## Density of states near the Fermi level and maximum atomic spin moment of crystals that contain manganese from calculation

We calculated the density of states near the Fermi level and maximum atomic spin moment of 8 crystals that contain manganese with LAK in VASP, and the table collects the results. All structures were taken after a relaxation with r2SCAN. The mean atomic mass needs no calculation beyond the formula itself.

```
crystal             DOS within 0.2 eV of the Fermi level (states/eV per atom)  mean atomic mass (u)  max. spin moment of an atom (μB)
SrMnAuAs2 (I-4m2)                                                       0.254                 97.87                             4.120
SrMnAgAs2 (I-4m2)                                                       0.258                 80.05                             4.096
MnPdO2 (R-3m)                                                           0.449                 48.34                             3.756
Mn4AsC2Cl (P-6m2)                                                       0.470                 44.27                             3.410
Mn5Al4Ga (P4/mmm)                                                       0.484                 45.23                             3.493
Mn4Ga5Ni (P4/mmm)                                                       0.530                 62.71                             3.361
Mn2Sb (P4/nmm)                                                          0.619                 77.21                             3.994
Mn3Ge (Cu3Au type)                                                      0.783                 59.36                             3.326
```

- Of all entries, SrMnAuAs2 has the largest maximum atomic spin moment (4.120 μB) and Mn3Ge has the smallest (3.326 μB).
- Crystals with a higher density of states near the Fermi level mostly have a smaller maximum atomic spin moment.
- Mn2Sb and Mn4AsC2Cl go against this tendency: Mn2Sb has the higher density of states near the Fermi level (0.619 states/eV per atom against 0.470 states/eV per atom), yet its maximum atomic spin moment, 3.994 μB, is larger than that of Mn4AsC2Cl, 3.410 μB.
- The 3 crystals that contain arsenic have a mean maximum atomic spin moment of 3.875 μB, the others one of 3.586 μB.